The table lists the elastic constant C11 and estimated Vickers hardness of 17 crystals that contain gallium, which I calculated with PBEsol in VASP 6.6.1.

| crystal | structure | C11 (GPa) | estimated Vickers hardness (GPa) |
|---|---|---|---|
| GaIn5Sb6 | P3m1 | 72 | 3.10 |
| AlGa4Sb5 | R3m | 98 | 4.64 |
| AlGa2InAs4 | P-42m | 99 | 5.54 |
| Ga4SbAs3 | I-42m | 101 | 5.95 |
| Al2GaSb2As | I-4m2 | 109 | 4.91 |
| Ga6Sb3As2P | P3m1 | 113 | 5.43 |
| Ga4SbP3 | P-43m | 116 | 6.83 |
| Ga4SbAs2P | P3m1 | 119 | 5.69 |
| Al3GaSbAs3 | R3m | 119 | 5.55 |
| Ga5AsP4 | I-4 | 140 | 7.73 |
| Al3Ga3AsP5 | P3m1 | 152 | 7.01 |
| GaP | wurtzite | 161 | 7.93 |
| Al2GaP2N | I-4m2 | 210 | 8.83 |
| AlGa2PN2 | P3m1 | 214 | 9.56 |
| Ga4PN3 | P-43m | 217 | 12.33 |
| GaInN2 | R3m | 261 | 10.60 |
| Al3GaIn2N6 | P3m1 | 287 | 12.68 |

Of all entries, Al3GaIn2N6 shows the highest elastic constant C11, at 287 GPa, while the lowest elastic constant C11 belongs to GaIn5Sb6, at 72 GPa. Most crystals with a higher estimated Vickers hardness also have a higher elastic constant C11. One exception is AlGa2InAs4: its estimated Vickers hardness is higher than that of Al2GaSb2As (5.54 GPa against 4.91 GPa), yet its elastic constant C11 is lower (99 GPa against 109 GPa). The mean elastic constant C11 is 238 GPa for the 5 crystals that contain nitrogen and 117 GPa for the remaining ones.